Using UPET 0.3.1, the lattice parameter c and volume per atom of the 8 crystals of space group P6_3mc that contain selenium collected in this table were computed with PET-OMAD-S. The column of mean atomic masses is derived from the formulas rather than computed.

```
crystal	mean atomic mass (u)	c (Å)	volume per atom (Å³)
MgCdSe2	73.66	13.86	27.2
MgPbSe2	97.36	16.10	31.7
MgHgSe2	95.71	13.85	27.5
MgZnSe2	61.91	13.44	24.2
ZnSe	72.18	13.04	22.4
Zn3Se2S	64.36	19.31	21.3
Cd2SeS	83.96	13.77	26.4
CdPbSe2	119.39	15.46	29.5
```

Across the table, the volume per atom ranges from 21.3 Å³ for Zn3Se2S to 31.7 Å³ for MgPbSe2. Moving to entries with a higher mean atomic mass, one usually finds that the volume per atom is larger as well. This does not hold for ZnSe compared with MgZnSe2. With a higher mean atomic mass, 72.18 u versus 61.91 u, ZnSe nonetheless has a smaller volume per atom, 22.4 Å³ versus 24.2 Å³. Along the series MgZnSe2 24.2 Å³, MgCdSe2 27.2 Å³, MgHgSe2 27.5 Å³, where one element moves down its group, the volume per atom increases at each step.